# Fermi velocity and mean nearest-neighbour distance computed for crystals of two elements

For 13 crystals of two elements, Fermi velocity and mean nearest-neighbour distance were calculated with rev-vdW-DF2 using VASP 6.6.1 and are tabulated below.

| crystal | structure | mean Fermi velocity (×10⁵ m/s) | mean nearest-neighbour distance (Å) |
|---|---|---|---|
| BeAl | WC type | 11.4 | 2.54 |
| AlSb | R-3m | 10.6 | 2.82 |
| NbW | CsCl type | 8.2 | 2.79 |
| PbP | P-3m1 | 7.3 | 2.79 |
| CdTe | rock salt | 5.6 | 3.04 |
| IrRu | WC type | 5.4 | 2.68 |
| Ta3Mo | P2/m | 4.6 | 2.79 |
| WC | R3m | 4.4 | 2.19 |
| CuS | wurtzite | 4.3 | 2.24 |
| TiAl | P-3m1 | 3.7 | 2.78 |
| TiZn3 | Cu3Au type | 3.5 | 2.75 |
| MnCo3 | Cu3Au type | 2.7 | 2.44 |
| HgCl2 | fluorite | 1.8 | 2.87 |

Across the table, mean nearest-neighbour distance and Fermi velocity vary without a clear relation. Averaged over the 3 crystals that contain aluminium, the Fermi velocity is 8.6 ×10⁵ m/s. Over the others it is 4.8 ×10⁵ m/s. At 11.4 ×10⁵ m/s, the Fermi velocity of BeAl is the highest Fermi velocity in the table. At 1.8 ×10⁵ m/s, that of HgCl2 is the lowest Fermi velocity.